### Point defects in crystals that contain tantalum: change in volume per atom and distance to the site's neighbours

This table gives change in volume per atom and distance to the site's neighbours for 11 point defects in crystals that contain tantalum. They were computed in VASP 6.6.1 at the PBEsol level.

\begin{tabular}{lrrrr}
\hline
crystal & crystal structure & defect & change in volume (\%) & mean distance to neighbours (Å) \\
\hline
YTaW4 & F-43m & Nb-doped, cell of 24 atoms & 0.086 & 3.18 \\
TaMnFe4 & P6\_3mc & 25\% Hf & 1.146 & 2.78 \\
TaAs2 & C2/m & 8.33\% P & -0.862 & 2.65 \\
TaNbMoP3 & R3 & As-doped, cell of 24 atoms & 0.905 & 2.54 \\
Ta3CN2 & Imm2 & 16.7\% Si & 2.880 & 2.38 \\
ZrHfTaN3 & P3m1 & 8.33\% O & 0.160 & 2.32 \\
TiTa2NbC4 & Cmmm & 25\% B & 2.249 & 2.24 \\
ScTaCO & P-6m2 & B-doped, cell of 32 atoms & 0.820 & 2.22 \\
TaW2Mo2C5 & P3m1 & V-doped, cell of 40 atoms & -0.562 & 2.17 \\
Li7TaO6 & R3 & 16.7\% N & 2.559 & 2.07 \\
TaFePb2O6 & Fm-3m & Mg-doped, cell of 40 atoms & -4.949 & 1.99 \\
\hline
\end{tabular}

The distance to the site's neighbours and the change in volume per atom show no clear relation in this table. The change in volume per atom is largest for Ta3CN2 with 16.7% Si (2.880 %) and smallest for Mg-doped TaFePb2O6 (−4.949 %).